The table below holds the band gap, effective hole mass and effective electron mass of 15 crystals that contain boron, obtained from mBJ calculations performed in VASP. Before the calculations, each crystal structure was relaxed with PBEsol.

| crystal | structure | band gap (eV) | hole mass (mₑ) | electron mass (mₑ) |
|---|---|---|---|---|
| In2BAsP2 | Imm2 | 0.99 | 0.21 | 0.35 |
| Al2GaBAs4 | P-42m | 1.12 | 0.26 | 0.25 |
| B2SbAs | R3m | 1.13 | 0.24 | 0.32 |
| GaIn2BAs4 | I-4 | 1.25 | 0.18 | 0.10 |
| Ga2BP3 | I-4m2 | 1.42 | 0.31 | 0.42 |
| B3P2N | Imm2 | 1.48 | 0.33 | 0.41 |
| InBN2 | R3m | 1.55 | 0.50 | 0.26 |
| Al5B2P7 | Imm2 | 1.64 | 0.40 | 0.40 |
| InBN2 | P-4m2 | 1.66 | 0.49 | 0.25 |
| BP | wurtzite | 1.92 | 0.39 | 0.36 |
| AlGa2BN4 | Pm | 3.98 | 0.72 | 0.34 |
| GaBN2 | R3m | 4.07 | 0.66 | 0.49 |
| GaBN2 | P3m1 | 4.22 | 0.80 | 0.40 |
| RbBe2BO3F2 | R32 | 9.89 | 3.71 | 0.65 |
| KBe2BO3F2 | R32 | 10.12 | 3.88 | 0.69 |

With 10.12 eV, KBe2BO3F2 shows the largest band gap. In2BAsP2 shows the smallest, with 0.99 eV. In most cases, the band gap is larger where the effective hole mass is larger. InBN2 (R3m) departs from this trend: its effective hole mass of 0.50 mₑ exceeds the 0.39 mₑ of BP, yet its band gap of 1.55 eV is smaller than the 1.92 eV of BP. Averaged over the 4 crystals that contain arsenic, the band gap is 1.12 eV. The remaining crystals average 3.81 eV. Not all of these crystals are known to be synthesisable, and calculations alone cannot settle the question. Some exist only on paper.